For 6 films that contain silicon, the work function, mean nearest-neighbour distance and surface energy given below were obtained from rev-vdW-DF2 calculations performed in CP2K.

| crystal | crystal structure | film | work function (eV) | mean nearest-neighbour distance (Å) | surface energy (J/m²) |
|---|---|---|---|---|---|
| WSi2(001) | I4/mmm | 3.9 Å | 4.7 | 2.5501 | 2.567 |
| WSiGe(110) | I4mm | 13.8 Å | 4.6 | 2.5767 | 2.190 |
| Pt2SiGe(010) | Pmc2_1 | 18.1 Å | 4.9 | 2.4308 | 1.882 |
| PtIrSi2(100) | Pmn2_1 | 3.5 Å | 4.9 | 2.4037 | 1.716 |
| PdPtSi2(100) | Pmn2_1 | 7.1 Å | 5.0 | 2.4025 | 1.688 |
| Pt2Si(101) | I4/mmm | 9.8 Å | 5.3 | 2.4152 | 1.647 |

The data show a tendency for the work function to be smaller in crystals whose mean nearest-neighbour distance is larger. Pt2Si(101) and PtIrSi2(100) run counter to this trend. The mean nearest-neighbour distance is 2.4152 Å for Pt2Si(101) and 2.4037 Å for PtIrSi2(100), whereas the work function is 5.3 eV and 4.9 eV, so that the work function of Pt2Si(101) is larger despite its larger mean nearest-neighbour distance. The mean nearest-neighbour distance ranges from 2.4025 Å for PdPtSi2(100) to 2.5767 Å for WSiGe(110).